Crystals of three elements: volume per atom and maximum zone-centre phonon frequency without LO shift

We calculate the volume per atom and maximum zone-centre phonon frequency without LO shift of 6 crystals of three elements. We use SevenNet-0 and run the calculations in SevenNet. The table below shows the results.

| crystal | structure | volume per atom (Å³) | max. phonon at Γ, no LO shift (cm⁻¹) |
|---|---|---|---|
| Mg5Se2S3 | Cm | 24.6 | 322.6 |
| MnCdS2 | P3m1 | 24.1 | 276.7 |
| TaAlS4 | I4_1md | 20.1 | 408.2 |
| TiMoGe | R3m | 18.0 | 295.8 |
| Sc3InO6 | R3 | 12.3 | 612.0 |
| CaBe3O4 | Amm2 | 9.8 | 975.9 |

The maximum zone-centre phonon frequency without LO shift ranges from 276.7 cm⁻¹ for MnCdS2 to 975.9 cm⁻¹ for CaBe3O4. Crystals with a larger volume per atom mostly have a lower maximum zone-centre phonon frequency without LO shift.

MnCdS2 has a volume per atom of 24.1 Å³ and a maximum zone-centre phonon frequency without LO shift of 276.7 cm⁻¹. Mg5Se2S3 has a larger volume per atom, 24.6 Å³. Its maximum zone-centre phonon frequency without LO shift, 322.6 cm⁻¹, is nonetheless higher. This pair goes against the trend. The 3 crystals that contain sulfur have a mean maximum zone-centre phonon frequency without LO shift of 335.8 cm⁻¹. The others have a mean of 627.9 cm⁻¹.